## Current results on density and mean nearest-neighbour distance for crystals of space group P3m1 that contain silver

The table below lists the density and mean nearest-neighbour distance I have calculated so far for 7 crystals of space group P3m1 that contain silver, using MACE-MPA-0 in MACE 0.3.16. Mean atomic masses follow from the formulas alone. They are not output of the calculations.

| crystal | density (g/cm³) | mean nearest-neighbour distance (Å) | mean atomic mass (u) |
|---|---|---|---|
| AgPd | 10.675 | 2.8311 | 107.15 |
| InAg | 8.475 | 2.9421 | 111.34 |
| TiIn2Ag | 7.591 | 2.9540 | 96.34 |
| TiGa2Ag | 7.146 | 2.8079 | 73.80 |
| GaAgTe2 | 6.396 | 2.7804 | 108.20 |
| InAgSe2 | 5.395 | 2.6175 | 95.16 |
| TiAl2Ag | 5.212 | 2.8053 | 52.43 |

I find the largest mean nearest-neighbour distance for TiIn2Ag, at 2.9540 Å, and the smallest mean nearest-neighbour distance for InAgSe2, at 2.6175 Å. I see a general tendency for a higher density to go with a larger mean nearest-neighbour distance. I note an exception in AgPd compared with TiIn2Ag: its density is higher (10.675 g/cm³ versus 7.591 g/cm³), while its mean nearest-neighbour distance is smaller (2.8311 Å versus 2.9540 Å). Replacing one element by the members below it in its group raises the mean nearest-neighbour distance at every step: TiAl2Ag 2.8053 Å, TiGa2Ag 2.8079 Å, TiIn2Ag 2.9540 Å.